### Calculated work function, surface energy and mean nearest-neighbour distance for films that contain tantalum

Below are the work function, surface energy and mean nearest-neighbour distance of 13 films that contain tantalum. The calculations used PBEsol as implemented in the unnamed code.

| crystal | crystal structure | film | work function (eV) | surface energy (J/m²) | mean nearest-neighbour distance (Å) |
|---|---|---|---|---|---|
| HfTa4C5(100) | C2/m | 13.7 Å | 4.464 | 3.911 | 2.1339 |
| TaWMo(100) | I4mm | 6.4 Å | 4.347 | 3.886 | 2.6089 |
| TaW6(010) | Fmmm | 9.0 Å | 4.892 | 3.460 | 2.6894 |
| Ta4WMo5(110) | P4/mmm | 6.8 Å | 4.736 | 3.198 | 2.7023 |
| Ta8Co(110) | I4/mmm | 13.5 Å | 4.884 | 2.728 | 2.7149 |
| TaSi2(11-20) | P6_222 | 8.7 Å | 4.215 | 2.338 | 2.5346 |
| TaSi3C4(11-20) | P3m1 | 7.9 Å | 4.264 | 2.304 | 1.8630 |
| TiTaSi4(010) | Amm2 | 3.5 Å | 4.708 | 2.251 | 2.4714 |
| TaNbC2(10-10) | P-3m1 | 16.2 Å | 4.672 | 2.245 | 2.2132 |
| TaGe2(0001) | P6_222 | 9.0 Å | 4.412 | 2.042 | 2.6008 |
| Y4TaN5(110) | I4 | 10.5 Å | 2.138 | 1.892 | 2.2051 |
| ZrTa(010) | Cmmm | 11.9 Å | 4.087 | 1.796 | 2.8536 |
| TaNb3S8(100) | Cmmm | 12.7 Å | 5.009 | 0.493 | 2.3716 |

The work function does not follow the mean nearest-neighbour distance in any clear way here.